**Films that contain germanium: surface energy and mean nearest-neighbour distance**

For 12 films that contain germanium, the surface energy and mean nearest-neighbour distance were computed with LDA, using GPAW. The results are given in the table.

| crystal | crystal structure | film | surface energy (J/m²) | mean nearest-neighbour distance (Å) |
|---|---|---|---|---|
| Si2GeN4(010) | P2_1/m | 4.4 Å | 2.963 | 1.70 |
| Ge3C(11-20) | R3m | 3.6 Å | 0.668 | 2.00 |
| Si2Ge2SnC(100) | Imm2 | 5.6 Å | 1.291 | 2.08 |
| Si4GeC(010) | Imm2 | 7.3 Å | 1.408 | 2.13 |
| BeGeAs2(11-20) | R3m | 5.7 Å | 0.961 | 2.25 |
| Co2SiGe(001) | P2_1 | 13.4 Å | 2.371 | 2.27 |
| GeSe2(010) | Fdd2 | 21.3 Å | 0.359 | 2.36 |
| NiPtGe2(100) | Pmn2_1 | 3.6 Å | 1.293 | 2.43 |
| CaZnBeGe2(100) | P4/nmm | 4.0 Å | 1.067 | 2.45 |
| W3Si4Ge2(010) | C2/m | 4.6 Å | 2.264 | 2.52 |
| TiTaGe2(010) | Amm2 | 6.0 Å | 1.932 | 2.58 |
| Sc2GeTe3Se(010) | Imm2 | 8.6 Å | 0.461 | 2.67 |

Sorting the table by mean nearest-neighbour distance does not bring the surface energy into any recognizable order. Of all the crystals listed, Sc2GeTe3Se(010) has the largest mean nearest-neighbour distance, at 2.67 Å. The smallest value belongs to Si2GeN4(010), at 1.70 Å.